# Table of volume per atom and minimum direct gap for crystals that contain germanium

VASP was used to calculate volume per atom and minimum direct gap at the revTPSS level for 18 crystals that contain germanium, and the table reports the values obtained.

```
crystal,structure,volume per atom (Å³),minimum direct gap (eV)
GeSnTeS,R3m,25.69,0.25
Ru4Si3Ge,R3,13.17,0.31
SiGe4,I-4m2,22.52,0.32
Ge4SnTe4Se,Cm,26.89,0.38
Ca2Ge,antifluorite,29.89,0.49
GePbTeS,R3m,26.64,0.55
SiGe,Cm,21.53,0.77
Si11Ge3,R3m,20.70,1.04
Ge3N4,P6_3/m,12.84,1.78
SiGe,zinc blende,21.54,1.78
HfSi2GeO8,Pmmm,9.58,1.80
CsGeI2Cl,Pmmm,38.07,2.06
Hf2GeSnO8,Immm,11.76,2.07
Hf2SiGeO8,Imm2,10.70,2.41
ZrGe2SnO6,R3m,14.02,2.76
Si2GeC3,P3m1,10.80,2.91
SiGeO4,Cmmm,8.78,2.92
Hf3GeO8,P-43m,10.59,4.48
```

Minimum direct gap and volume per atom tend to move in opposite directions in this table. CsGeI2Cl and Ru4Si3Ge deviate from this tendency. CsGeI2Cl has the larger minimum direct gap of the two (2.06 eV against 0.31 eV), yet its volume per atom is larger than that of Ru4Si3Ge (38.07 Å³ against 13.17 Å³). The 6 crystals that contain oxygen have a mean volume per atom of 10.90 Å³. The others have a mean of 22.52 Å³. CsGeI2Cl and Hf2GeSnO8 have nearly the same minimum direct gap (2.06 eV and 2.07 eV) but clearly different volumes per atom (38.07 Å³ and 11.76 Å³).